Computed values for point defects in crystals that contain molybdenum: density of states near the Fermi level, change in volume per atom and distance to the site's neighbours

The table lists the density of states near the Fermi level, change in volume per atom and distance to the site's neighbours of 6 point defects in crystals that contain molybdenum. The values were calculated with BEEF-vdW in VASP 6.6.1.

```
crystal	crystal structure	defect	DOS within 0.4 eV of the Fermi level (states/eV per atom)	change in volume (%)	mean distance to neighbours (Å)
MoN	P6_3/mmc	Fe-doped, cell of 32 atoms	0.44	-0.522	2.1776
Mo2C	Pbcn	12.5% Si	0.64	4.135	2.3425
MoB2	P6/mmm	5.56% Nb	0.49	0.303	2.4293
Mo3B2	P4/mbm	Nb-doped, cell of 30 atoms	0.54	0.584	2.6515
TiNb2Mo3	P4/mmm	Cr-doped, cell of 24 atoms	1.04	-1.528	2.7250
Mo	bcc	Ti-doped, cell of 32 atoms	0.65	-0.080	2.7544
```

Of the crystals in the table, Cr-doped TiNb2Mo3 has the highest density of states near the Fermi level, at 1.04 states/eV per atom. Fe-doped MoN has the lowest, at 0.44 states/eV per atom. The distance to the site's neighbours and the density of states near the Fermi level tend to rise together. A larger distance to the site's neighbours usually goes with a higher density of states near the Fermi level. MoB2 with 5.56% Nb and Mo2C with 12.5% Si are an exception. MoB2 with 5.56% Nb has the larger distance to the site's neighbours (2.4293 Å against 2.3425 Å). Yet its density of states near the Fermi level is lower, at 0.49 states/eV per atom against 0.64 states/eV per atom.